The table lists the maximum zone-centre phonon frequency without LO shift, mean nearest-neighbour distance and minimum optical phonon frequency of 11 crystals that contain antimony, calculated with r2SCAN in GPAW.

| crystal | max. phonon at Γ, no LO shift (cm⁻¹) | mean nearest-neighbour distance (Å) | min. optical phonon at Γ (cm⁻¹) |
|---|---|---|---|
| NaCdSb (Pnma) | 159 | 2.991 | 40.3 |
| GaSb (wurtzite) | 227 | 2.647 | 42.5 |
| Ga2InSb2As (I-4m2) | 239 | 2.613 | 43.0 |
| Ga2SbAs (P-4m2) | 249 | 2.530 | 67.3 |
| In4SbP3 (P-43m) | 303 | 2.605 | 56.4 |
| In4SbAs2P (I-42m) | 309 | 2.617 | 51.8 |
| InAlSb2 (R3m) | 312 | 2.708 | 42.5 |
| AlGaSbAs (P3m1) | 359 | 2.516 | 53.3 |
| AlGa2SbP2 (P3m1) | 397 | 2.415 | 57.3 |
| GaBSb2 (P-4m2) | 526 | 2.413 | 80.1 |
| AlB3Sb4 (Amm2) | 584 | 2.332 | 48.6 |

Among these crystals, the mean nearest-neighbour distance of NaCdSb is largest, at 2.991 Å. That of AlB3Sb4 is smallest, at 2.332 Å. A higher maximum zone-centre phonon frequency without LO shift mostly goes with a smaller mean nearest-neighbour distance. The trend does not hold for InAlSb2 and Ga2InSb2As. Although the maximum zone-centre phonon frequency without LO shift of InAlSb2 is higher (312 cm⁻¹ versus 239 cm⁻¹), its mean nearest-neighbour distance, 2.708 Å, is larger than that of Ga2InSb2As, 2.613 Å.